Calculations with HSE06@PBE in GPAW 26.7.0 gave the minimum direct gap and electron affinity of the 9 films with (010) faces listed here. All structures used here had been relaxed beforehand with PBEsol.

```json
[
  {"crystal": "Zn2CdO3(010)", "crystal structure": "Imm2", "film": "20.0 Å", "minimum direct gap (eV)": 1.7, "electron affinity (eV)": 5.74},
  {"crystal": "GaInN2(010)", "crystal structure": "Cm", "film": "6.7 Å", "minimum direct gap (eV)": 1.8, "electron affinity (eV)": 4.39},
  {"crystal": "Al3Ga2As2P3(010)", "crystal structure": "Cm", "film": "7.8 Å", "minimum direct gap (eV)": 2.2, "electron affinity (eV)": 3.96},
  {"crystal": "Al2GaInN4(010)", "crystal structure": "Cm", "film": "8.1 Å", "minimum direct gap (eV)": 2.6, "electron affinity (eV)": 3.70},
  {"crystal": "MgZnO2(010)", "crystal structure": "Pmmn", "film": "8.5 Å", "minimum direct gap (eV)": 4.1, "electron affinity (eV)": 2.57},
  {"crystal": "TeO2(010)", "crystal structure": "P2_12_12_1", "film": "7.4 Å", "minimum direct gap (eV)": 4.4, "electron affinity (eV)": 2.23},
  {"crystal": "MgTa2O6(010)", "crystal structure": "Pmn2_1", "film": "11.0 Å", "minimum direct gap (eV)": 5.5, "electron affinity (eV)": 2.97},
  {"crystal": "Y2HfSiO7(010)", "crystal structure": "Cm", "film": "9.2 Å", "minimum direct gap (eV)": 5.6, "electron affinity (eV)": 1.48},
  {"crystal": "LiBeBO3(010)", "crystal structure": "P-1", "film": "4.0 Å", "minimum direct gap (eV)": 6.1, "electron affinity (eV)": 1.28}
]
```

The largest minimum direct gap was found for LiBeBO3(010), at 6.1 eV. The smallest minimum direct gap belonged to Zn2CdO3(010), at 1.7 eV. Minimum direct gap and electron affinity tended to move in opposite directions: where the minimum direct gap was larger, the electron affinity was mostly smaller.

Against this tendency, the electron affinity of MgTa2O6(010) (2.97 eV) was larger than that of MgZnO2(010) (2.57 eV), even though its minimum direct gap was larger (5.5 eV against 4.1 eV). The 6 crystals that contain oxygen had a mean minimum direct gap of 4.6 eV, the others one of 2.2 eV.